## Volume per atom, density of states near the Fermi level and formation energy for a set of crystals of four elements

We report the volume per atom, density of states near the Fermi level and formation energy of 15 crystals of four elements, calculated at the r2SCAN level with GPAW 26.7.0.

| crystal | structure | volume per atom (Å³) | DOS within 0.2 eV of the Fermi level (states/eV per atom) | formation energy (eV/atom) |
|---|---|---|---|---|
| CuGeSN | P6_3mc | 20.4 | 0.126 | 0.707 |
| Co3PtSi2Sn2 | Pm | 15.0 | 0.543 | -0.099 |
| TaNb2Al2W3 | C2 | 16.3 | 0.952 | -0.145 |
| TiNiGePb | Pmn2_1 | 18.3 | 0.378 | -0.244 |
| W2MoSi5Ge | Cm | 13.7 | 0.075 | -0.278 |
| MgCoPI | Pmm2 | 26.0 | 0.270 | -0.365 |
| TaNbSiC | R3m | 14.1 | 0.631 | -0.434 |
| TaAlRhRu | P4mm | 14.6 | 0.555 | -0.718 |
| NbVCN | Pmm2 | 11.5 | 0.516 | -0.830 |
| HfTa2NbC4 | Pmm2 | 11.5 | 0.308 | -0.842 |
| HfTiMo2N2 | Pm | 12.8 | 0.431 | -0.943 |
| Hf2TaNbC4 | C2/m | 11.8 | 0.281 | -0.960 |
| ZrVCN | R3m | 10.7 | 0.444 | -1.116 |
| Hf2TiCN2 | P-3m1 | 11.3 | 0.335 | -1.645 |
| Rb2TeBrF6 | Fm-3m | 24.2 | 0.400 | -2.189 |

No clear relation between density of states near the Fermi level and volume per atom is apparent in this table. The 3 crystals that contain germanium have a mean density of states near the Fermi level of 0.193 states/eV per atom, the others 0.472 states/eV per atom.